### Band gap on the k-point mesh and net spin moment per atom of crystals that contain magnesium

Listed are 8 crystals that contain magnesium with their band gap on the k-point mesh and net spin moment per atom, as calculated with PBE+U in VASP. Gaps under 0.1 eV are given as zero.

```
crystal      structure  gap on the k-point mesh (eV)  net moment per atom (μB)
K2MgMnF6        P4/mmm                          4.19                       0.0
Mg2V2MnO8         C2/c                          1.59                       0.4
Li12EuMg16       I-43m                          0.00                       0.3
Gd3MgNi14          R3m                          0.00                       1.0
EuMgAg            Pnma                          0.00                       2.4
Sr4Mg3NiF16         Cm                          5.28                       0.1
MgFe3O2F6       P2_1/c                          2.21                       0.0
MgMn4O9           P4/n                          0.00                       0.9
```

Separating the 3 crystals that contain fluorine gives a mean band gap on the k-point mesh of 3.89 eV for them and 0.32 eV for the rest. In most cases, the net spin moment per atom decreases as the band gap on the k-point mesh increases. Sr4Mg3NiF16 departs from this. Its band gap on the k-point mesh is larger than that of MgFe3O2F6 (5.28 eV against 2.21 eV), yet its net spin moment per atom is larger (0.1 μB against 0.0 μB).

Some of these crystals exist only on paper, and calculations of this kind cannot show which of them can be made.